### Lattice parameter a and formation energy of crystals of space group P4_132

Calculations with PBE in VASP 6.6.1 gave the lattice parameter a and formation energy of 9 crystals of space group P4_132, which are collected in the table. Mean atomic masses follow from the formulas alone and are not part of the computed results.

| crystal | a (Å) | mean atomic mass (u) | formation energy (eV/atom) |
|---|---|---|---|
| V3Ga2C | 6.65 | 50.7 | -0.376 |
| Mg3Ru2 | 6.95 | 55.0 | -0.129 |
| V3Cr2C | 6.53 | 44.8 | -0.090 |
| Ni2Mo3C | 6.68 | 69.5 | -0.089 |
| Mn3Zn2C | 6.44 | 51.3 | -0.046 |
| Ta3Mn2B | 7.08 | 110.6 | -0.020 |
| V3Mo2B | 6.83 | 59.3 | 0.007 |
| V2W3C | 6.87 | 110.9 | 0.015 |
| Cr2Mo3B | 6.82 | 67.1 | 0.140 |

The data show that a higher mean atomic mass is usually found alongside a larger lattice parameter a. Against the tendency, Mg3Ru2 shows a larger lattice parameter a than Ni2Mo3C (6.95 Å against 6.68 Å) together with a lower mean atomic mass (55.0 u against 69.5 u). Averaged over the 5 crystals that contain carbon, the lattice parameter a is 6.63 Å, against 6.92 Å for the remaining crystals. The largest lattice parameter a in the table is that of Ta3Mn2B, at 7.08 Å, and the smallest is that of Mn3Zn2C, at 6.44 Å.